# Crystals of two elements: effective hole mass and band gap

For 6 crystals of two elements, the table reports the effective hole mass and band gap, computed at the PBE level in GPAW. All calculations start from structures previously relaxed with rev-vdW-DF2.

| crystal | structure | hole mass (mₑ) | band gap (eV) |
|---|---|---|---|
| GeO | Pmn2_1 | 0.480 | 1.16 |
| PbI2 | R-3m | 0.822 | 2.21 |
| SnO | Pmn2_1 | 0.859 | 1.37 |
| Ge2O3 | Cmcm | 1.683 | 2.26 |
| PbO | Pmn2_1 | 2.092 | 1.66 |
| GeF2 | P2_12_12_1 | 2.403 | 4.06 |

The band gap and the effective hole mass broadly increase together: where the band gap is larger, the effective hole mass is usually larger. One case that departs from this is PbI2, whose band gap of 2.21 eV exceeds the 1.37 eV of SnO, while its effective hole mass of 0.822 mₑ is smaller than the 0.859 mₑ of SnO. The effective hole mass rises steadily down the group in the series GeO 0.480 mₑ, SnO 0.859 mₑ, PbO 2.092 mₑ. Of the crystals listed, GeF2 has the largest effective hole mass (2.403 mₑ) and GeO the smallest (0.480 mₑ).